**The work function and net spin moment per atom of films with (0001) faces**

This table covers 8 films with (0001) faces. Their work function and net spin moment per atom were obtained from calculations with PBEsol in SIESTA. A relaxation with PBE preceded these calculations and supplied the crystal structures.

```
crystal         crystal structure                    film  work function (eV)  net moment per atom (μB)
Fe3Re(0001)              P6_3/mmc                   8.1 Å                 5.0                      0.50
Co(0001)                      hcp                  10.1 Å                 4.9                      1.67
FeCo2(0001)             CdI2 type                   6.2 Å                 4.8                      2.04
VSi2(0001)                 P6_422                   8.5 Å                 4.1                      0.22
Fe2O3(0001)                  R-3c                   8.9 Å                 3.8                      1.20
Fe2Ni2Ru(0001)                  –  8 Å, Ru at the surface                 3.7                      1.80
Fe3Ni2(0001)                    –  8 Å, Fe at the surface                 3.4                      2.01
Fe2Ni2W(0001)                   –   8 Å, W at the surface                 3.1                      0.83
```

No consistent trend connects the work function with the net spin moment per atom in this table. Among the crystals listed, FeCo2(0001) has the largest net spin moment per atom, at 2.04 μB, and VSi2(0001) the smallest net spin moment per atom, at 0.22 μB.